Table of substitution energy and maximum atomic spin moment: point defects in crystals that contain chromium

The following table holds 9 point defects in crystals that contain chromium together with their substitution energy and maximum atomic spin moment, all calculated by me with r2SCAN in GPAW 26.7.0.

```
crystal,crystal structure,defect,substitution energy (eV),max. spin moment of an atom (μB)
CrSi2,P6_222,"Nb-doped, cell of 27 atoms",0.0,0.329
TiCrB4,P6/mmm,"Mg-doped, cell of 24 atoms",3.1,2.095
CrO2,P4_2/mnm,"Sb-doped, cell of 24 atoms",1.2,2.271
Cr2CdSe4,spinel,"Pb-doped, cell of 28 atoms",1.7,2.943
Cr2CdS4,spinel,"Sb-doped, cell of 28 atoms",2.8,2.947
CrAgSe2,R3m,"Rb-doped, cell of 28 atoms",-1.2,2.965
NaCrSe2,R-3m,"Cd-doped, cell of 28 atoms",1.9,3.026
Cr2S3,R-3,"Br-doped, cell of 30 atoms",0.5,3.169
CaCrF4,I4/mcm,"Cl-doped, cell of 24 atoms",2.8,3.497
```

The maximum atomic spin moment ranges from 0.329 μB for Nb-doped CrSi2 up to 3.497 μB for Cl-doped CaCrF4. In this table I find no clear relation between the maximum atomic spin moment and the substitution energy. Nearly the same maximum atomic spin moment does not mean the same substitution energy here: Sb-doped Cr2CdS4 has 2.947 μB and 2.8 eV, Rb-doped CrAgSe2 has 2.965 μB and -1.2 eV. The defects are neutral, and their energies are for atoms exchanged with the pure elements.